The table lists the minimum optical phonon frequency and lattice parameter a of 7 crystals of space group P-4m2 that contain oxygen. All values were calculated with optB88-vdW in SIESTA.

```
crystal  min. optical phonon at Γ (cm⁻¹)  a (Å)
MgZnO2                             195.0   3.29
ZnCdO2                             103.1   3.42
HfTiO4                            -133.4   3.50
YNbO4                             -197.5   3.60
ZrHfO4                              61.1   3.61
HfSnO4                              77.4   3.61
CaZnO2                             185.5   3.89
```

No crystal in the table has a lattice parameter a above that of CaZnO2, which is 3.89 Å. No crystal has one below that of MgZnO2, which is 3.29 Å. For these crystals, knowing the lattice parameter a does not help to guess the minimum optical phonon frequency. A similar lattice parameter a does not mean a similar minimum optical phonon frequency. YNbO4 and HfSnO4 show this. Their lattice parameters a are 3.60 Å and 3.61 Å, their minimum optical phonon frequencies -197.5 cm⁻¹ and 77.4 cm⁻¹.

Check the phonon table for negative frequencies. Each one stands for an imaginary frequency. Their presence means that this form of the structure is not stable.